## Results on band gaps for crystals of space group P3m1

For 16 crystals of space group P3m1, the band gaps have been calculated with WC, using Elk 10.4.9. The results are collected in the table below. Prior to these calculations, the crystal structures had been relaxed with PBEsol. The mean atomic mass is included for reference. It is obtained from the formula and does not depend on the calculations.

```
crystal,band gap (eV),mean atomic mass (u)
Al2AsP,1.609,40.0
AlGa2AsP2,1.379,50.5
Al2GaAs3,1.013,58.1
MgZnCdSe3,0.934,73.2
MgZnCdTe3,0.921,97.5
MgCdTeSe,0.747,85.8
AlBSbP,0.595,47.6
GaBSbP,0.562,58.3
Al2GaSb3,0.448,81.5
InBSbP,0.170,69.6
TaMoN,0.000,97.0
TiMoN,0.000,52.6
HgZnTe2,0.000,130.3
Ni2AgAuPd2Sn2,0.000,109.1
TaNbSi,0.000,100.6
In3NiPd,0.000,101.9
```

The series AlBSbP 0.595 eV, GaBSbP 0.562 eV, InBSbP 0.170 eV differs only in one element, taken from successive rows of the same group. Its band gap falls throughout. A larger band gap is, for the most part, accompanied by a lower mean atomic mass. One departure from the trend concerns MgZnCdTe3 and TiMoN. With a band gap of 0.921 eV, MgZnCdTe3 lies above TiMoN at 0.000 eV, but its mean atomic mass, 97.5 u, is higher than that of TiMoN, 52.6 u. For the 3 entries that contain arsenic, the mean band gap amounts to 1.334 eV, as against 0.337 eV for the remainder.